The following table contains 8 tin-doped crystals. For each, the distance to the site's neighbours, change in volume per atom and substitution energy were computed with PBEsol in the unnamed code.

```
crystal    crystal structure                                                                defect  mean distance to neighbours (Å)  change in volume (%)  substitution energy (eV)
InHg                    R-3m  Sn-doped, +2.4% biaxial strain in the (0001) plane, cell of 32 atoms                             3.02                  -0.3                     0.108
ZnSb                    Pbca                                            Sn-doped, cell of 32 atoms                             2.71                  -0.2                     0.499
Cu3PSe4               Pmn2_1                                            Sn-doped, cell of 32 atoms                             2.55                   2.3                    -0.719
Si4GeC3                 Amm2                                            Sn-doped, cell of 32 atoms                             2.42                   1.6                     2.082
Sc2AlGaO6                 R3                                            Sn-doped, cell of 40 atoms                             2.19                   2.3                     2.569
InAgO2                  R-3m                                            Sn-doped, cell of 28 atoms                             2.10                   0.8                    -0.091
LiAlO2              P4_12_12                                            Sn-doped, cell of 32 atoms                             2.06                   4.3                     5.834
GeO2                P4_12_12                                            Sn-doped, cell of 24 atoms                             1.95                   3.4                     0.962
```

In general, the distance to the site's neighbours is smaller where the change in volume per atom is larger, with some exceptions. Not every pair follows the trend, however. Sn-doped Cu3PSe4 has a larger change in volume per atom than Sn-doped InAgO2, with 2.3 % compared with 0.8 %, but its distance to the site's neighbours of 2.55 Å is larger than the 2.10 Å of Sn-doped InAgO2. Among the crystals in the table, 4 contain oxygen. Their mean distance to the site's neighbours is 2.08 Å, while that of the rest is 2.67 Å.

The defects considered are neutral. Their energies are given relative to the pure elements, with which atoms are exchanged.